We consider here 9 crystals that contain niobium, whose Young's modulus, formation energy and mean nearest-neighbour distance were computed with HSE06 in the unnamed plane-wave code and are listed in the table that follows.

| crystal | structure | Young's modulus (GPa) | formation energy (eV/atom) | mean nearest-neighbour distance (Å) |
|---|---|---|---|---|
| NbAl5Rh4 | P4/mmm | 278 | -1.16 | 2.5892 |
| Nb4CN3 | Fmm2 | 539 | -1.04 | 2.2114 |
| TaNbAl6 | P4/nmm | 273 | -0.46 | 2.7090 |
| TaNb2Mo3 | P4/mmm | 182 | -0.16 | 2.7730 |
| Nb3V3CoRh | R3 | 263 | -0.14 | 2.4846 |
| Nb5WMo4 | P4/mmm | 202 | -0.12 | 2.7731 |
| NbWMo2 | P4/mmm | 319 | -0.11 | 2.7491 |
| TaNb | R-3m | 177 | 0.06 | 2.8248 |
| Ta5Nb | R-3m | 170 | 0.06 | 2.8173 |

The extremes of Young's modulus are found in Nb4CN3 (539 GPa) and Ta5Nb (170 GPa). In most cases, the crystal with the larger mean nearest-neighbour distance of a given pair is the one with the lower Young's modulus. The tendency does not hold for NbWMo2 and Nb3V3CoRh. Although the mean nearest-neighbour distance of NbWMo2 is larger (2.7491 Å as against 2.4846 Å), its Young's modulus of 319 GPa is higher than the 263 GPa of Nb3V3CoRh. A mean Young's modulus of 200 GPa is found for the 4 crystals that contain tantalum, and one of 320 GPa for the remaining crystals.